### Calculated band gaps of crystals of three elements

The band gaps in this table were calculated for 19 crystals of three elements with PBEsol. The calculations were run in CP2K 2026.2. Structural relaxation had been done earlier, with PBE. The mean atomic mass is not a result of the calculations but follows directly from the formula.

\begin{tabular}{lrrr}
\hline
crystal & structure & mean atomic mass (u) & band gap (eV) \\
\hline
Ga2AsP & P2\_13 & 61.3 & 0.00 \\
VCoSi & Pnma & 46.0 & 0.00 \\
ZnGeN2 & R3m & 41.5 & 0.00 \\
Zr10Al3P3 & P-62m & 67.9 & 0.00 \\
Li2AgSn & Heusler & 60.1 & 0.00 \\
CoCuPt & I4mm & 105.9 & 0.00 \\
TiMoSi4 & Amm2 & 42.7 & 0.00 \\
InCuO & Cmme & 64.8 & 0.00 \\
Ga2InN3 & Immm & 49.4 & 0.19 \\
AlGa5As6 & Cm & 68.8 & 0.22 \\
AlIn4P5 & R3m & 64.1 & 0.69 \\
ScAlN2 & C2 & 25.0 & 0.86 \\
InAlN2 & Cm & 42.5 & 1.10 \\
LiInTe2 & I-42d & 94.2 & 1.29 \\
Si5PbC6 & P31m & 35.0 & 2.12 \\
MgTa2O6 & P4\_2/mnm & 53.6 & 2.81 \\
Y3TaO7 & Cmmm & 50.9 & 3.33 \\
Ba2HfO4 & I4/mmm & 73.9 & 3.34 \\
NaTaO3 & Cmcm & 50.4 & 4.01 \\
\hline
\end{tabular}

The 3 crystals that contain tantalum have a mean band gap of 3.38 eV, and the others one of 0.61 eV. The band gap does not follow the mean atomic mass in any clear way here.